Calculation record: band gap, formation energy, density and mean nearest-neighbour distance of crystals that contain selenium

Listed below are 10 crystals that contain selenium with their band gap, formation energy, density and mean nearest-neighbour distance, calculated in VASP at the TM level.

```
crystal              band gap (eV)  formation energy (eV/atom)  density (g/cm³)  mean nearest-neighbour distance (Å)
IrSe2 (rutile)                 0.0                       -0.02            9.462                                 2.45
AlCdCuHgSe4 (I-4)              0.3                       -0.43            6.038                                 2.46
Pb4TeSe3 (Cmmm)                0.3                       -0.51            8.232                                 3.08
Ga3CuAs2Se2 (P-4m2)            0.2                       -0.34            5.475                                 2.42
LaNbSe4 (I4_1/a)               0.9                       -1.12            5.393                                 2.52
Ga2CuPSeS (C222_1)             0.6                       -0.43            4.786                                 2.32
Hf5Se4 (I4/m)                  0.0                       -1.04           10.833                                 2.74
AlCd2CuSe4 (I-4)               0.7                       -0.53            5.327                                 2.46
MgWSe4 (P2/c)                  0.0                       -0.42            6.250                                 2.46
Zr5Se4 (I4/m)                  0.0                       -1.24            6.563                                 2.77
```

- The density ranges from 4.786 g/cm³ for Ga2CuPSeS to 10.833 g/cm³ for Hf5Se4.
- Across the table, the density mostly decreases as the band gap increases.
- Compared with MgWSe4, Pb4TeSe3 has a larger band gap (0.3 eV against 0.0 eV) but a density that is higher (8.232 g/cm³ against 6.250 g/cm³). This pair runs against the tendency.
- Splitting the table gives 4 crystals that contain copper, with a mean density of 5.406 g/cm³. The other crystals average 7.789 g/cm³.